Calculated values of density and volume per atom are given below for 10 crystals that contain titanium. All were obtained with RPBE using the unnamed code.

```
crystal,structure,density (g/cm³),volume per atom (Å³)
TiAl3,I4/mmm,3.3,16.28
TiAl,CsCl type,3.7,16.58
TiH,rock salt,4.3,9.43
TiC,WC type,4.5,11.03
TiC,rock salt,4.8,10.36
BaTiO3,P4mm,5.5,14.12
BaTiO3,cubic perovskite,5.8,13.34
TiNi,CsCl type,6.3,13.99
TiCo,CsCl type,6.5,13.66
TiPd2,I4/mmm,9.0,16.00
```

For these crystals, the volume per atom cannot be judged from the density, as no clear trend is seen. The density of a crystal equals its mean atomic mass over its volume per atom. If the mass is expressed in u and the volume in Å³, multiplication by 1.6605 yields the density in g/cm³. The highest density in the table is found for TiPd2 (9.0 g/cm³), the lowest for TiAl3 (3.3 g/cm³).